Here we give the volume per atom and formation energy for 10 crystals of space group P2/m. These are calculated values, obtained with r2SCAN+D3(BJ) in VASP 6.6.1. Unlike the other columns, the mean atomic mass comes from the formula alone, not from the calculations.

```
crystal	volume per atom (Å³)	formation energy (eV/atom)	mean atomic mass (u)
VSbS4	21.0	-0.6367	50.2
ZrHfNb2Se8	23.4	-1.2235	90.6
TaPtSe4	22.7	-0.5608	115.3
TiPtSe4	21.9	-0.7983	93.1
Hf3TiS8	21.4	-1.8054	70.0
Sb4Te5Se	31.8	-0.1613	120.4
Zr3TaSe8	24.5	-1.3904	90.5
TaNb2ReS8	19.1	-1.0282	67.5
HfPtTe2Se2	26.7	-0.7783	131.1
BiSbTe2Se	31.9	-0.2698	133.0
```

On the whole, the larger the volume per atom, the higher the mean atomic mass. Compare Zr3TaSe8 and TaPtSe4. The volume per atom of Zr3TaSe8 (24.5 Å³) is larger than that of TaPtSe4 (22.7 Å³), but the mean atomic mass of Zr3TaSe8 (90.5 u) is lower than that of TaPtSe4 (115.3 u).

Among the crystals that contain tellurium, 3 in number, the mean volume per atom is 30.1 Å³, against 22.0 Å³ among the others. The volume per atom ranges from 19.1 Å³ for TaNb2ReS8 to 31.9 Å³ for BiSbTe2Se.